This table contains 11 crystals of space group R32 that contain oxygen. For each, the density, minimum optical phonon frequency, volume per atom and formation energy were calculated with SevenNet-l3i5 in SevenNet 0.13.0.

| crystal | density (g/cm³) | min. optical phonon at Γ (cm⁻¹) | volume per atom (Å³) | formation energy (eV/atom) |
|---|---|---|---|---|
| SrZrAl2O6 | 5.22 | -212.6 | 10.5 | -2.97 |
| SrHfTi2O6 | 6.44 | -199.9 | 11.8 | -2.94 |
| BaHfAl2O6 | 6.99 | -242.8 | 11.1 | -2.85 |
| ZrAl2PbO6 | 6.95 | -227.9 | 10.7 | -2.51 |
| HfTi2PbO6 | 7.96 | -199.1 | 12.0 | -2.50 |
| TiAl2PbO6 | 6.41 | -297.2 | 10.5 | -2.35 |
| ScBiO3 | 6.99 | 96.9 | 14.3 | -2.29 |
| SrLaSn2O6 | 6.40 | -94.5 | 14.5 | -2.26 |
| CaLaSn2O6 | 6.00 | -119.4 | 14.2 | -2.25 |
| BaLaSn2O6 | 6.75 | -118.5 | 15.0 | -2.23 |
| KLiBi2O6 | 6.54 | -176.0 | 14.2 | -1.08 |

Ordering the crystals by volume per atom shows that the minimum optical phonon frequency is generally higher where the volume per atom is larger. Compared with SrZrAl2O6, BaHfAl2O6 has a larger volume per atom (11.1 Å³ against 10.5 Å³) but a minimum optical phonon frequency that is lower (-242.8 cm⁻¹ against -212.6 cm⁻¹). This pair runs against the tendency. For ScBiO3 and CaLaSn2O6, the volume per atom nearly coincides (14.3 Å³, 14.2 Å³), while the minimum optical phonon frequency separates them (96.9 cm⁻¹, -119.4 cm⁻¹).

Imaginary phonon frequencies are reported in the table as negative values. Where they occur, the structure is not stable in this form.